In the following table, 7 point defects in crystals that contain carbon are compared by their maximum atomic spin moment and substitution energy, each value calculated with PBE in VASP 6.6.1.

```
crystal	crystal structure	defect	max. spin moment of an atom (μB)	substitution energy (eV)
TiTa3C4	Pm-3m	Mn-doped, cell of 32 atoms	2.63	3.08
Mg2Se3C2O3	C2	F-doped, cell of 30 atoms	0.40	1.69
MgC2	I4/mmm	B-doped, cell of 24 atoms	0.32	1.81
Na2CO3	C2/m	B-doped, cell of 48 atoms	0.24	-0.67
HfSiC2	R3m	Nb-doped, +2.25% biaxial strain in the (0001) plane, cell of 28 atoms	0.11	0.82
Nb4VC2N3	P-6m2	Ti-doped, cell of 40 atoms	0.10	-0.10
TiCrAlC	P6_3mc	Zr-doped, cell of 32 atoms	0.00	0.70
```

In most cases, a crystal with a larger maximum atomic spin moment also has a higher substitution energy. Compared with Zr-doped TiCrAlC, B-doped Na2CO3 has the larger maximum atomic spin moment (0.24 μB against 0.00 μB). Even so, its substitution energy is lower: -0.67 eV against 0.70 eV. At one end of the range lies Mn-doped TiTa3C4, with a substitution energy of 3.08 eV. At the other lies B-doped Na2CO3, with -0.67 eV. The defects are neutral, and their energies are for atoms exchanged with the pure elements.